PET-OMAD-S calculations in UPET supply the elastic constant C33, bulk modulus and Poisson's ratio for the 10 crystals that contain selenium of this table.

| crystal | structure | C33 (GPa) | bulk modulus (GPa) | Poisson's ratio |
|---|---|---|---|---|
| BeCdSeS | P3m1 | 155.2 | 63.35 | 0.322 |
| ZnCd2Se3 | I-4m2 | 71.4 | 54.60 | 0.346 |
| MgCdSeS | P3m1 | 80.7 | 53.09 | 0.377 |
| InTlSeS | P4/mmm | 86.5 | 56.79 | 0.378 |
| MgCdHgSe3 | P3m1 | 72.3 | 48.16 | 0.377 |
| Mg2SeS | P-4m2 | 59.9 | 49.81 | 0.371 |
| SiSe2 | I-42d | 42.2 | 20.82 | 0.209 |
| Zr2Si2SeS | P4mm | 167.5 | 117.61 | 0.236 |
| SrWSe4 | I4_1/a | 40.0 | 32.46 | 0.369 |
| Ba3GeSe4 | P4/mmm | 95.9 | 41.57 | 0.282 |

The highest elastic constant C33 is found for Zr2Si2SeS and the lowest for SrWSe4, with 167.5 GPa and 40.0 GPa. As a rule, the bulk modulus is higher where the elastic constant C33 is higher, with some exceptions. Ba3GeSe4 runs against this: its elastic constant C33 is higher than that of ZnCd2Se3 (95.9 GPa against 71.4 GPa), yet its bulk modulus is lower (41.57 GPa against 54.60 GPa). Crystals that contain sulfur, 5 in number, average 110.0 GPa in elastic constant C33. The remaining ones average 64.4 GPa. Calculations of this kind do not show whether all of these crystals can be made, and some exist only on paper.